### Computed minimum optical phonon frequency and volume per atom of selected crystals that contain molybdenum

For 7 crystals that contain molybdenum, the minimum optical phonon frequency and volume per atom were calculated with PBEsol, using the unnamed plane-wave code, and are summarised in the table.

```
crystal	structure	min. optical phonon at Γ (cm⁻¹)	volume per atom (Å³)
V3MoO8	C2/m	-132.39	9.963
WMo3C4	Imm2	198.37	10.190
ZrTiMo2N4	P3m1	122.69	10.232
W2MoC3	P-6m2	152.54	10.243
W2Mo3	Fmmm	87.30	15.480
WMo	Cmme	104.45	15.516
ZrHfMo4	F-43m	139.10	17.674
```

The volume per atom is largest for ZrHfMo4, with 17.674 Å³, and smallest for V3MoO8, with 9.963 Å³. For the crystals listed, the volume per atom shows no clear dependence on the minimum optical phonon frequency.

A negative value in the phonon frequency table is to be read as an imaginary frequency. It shows that the structure cannot be regarded as stable in this form.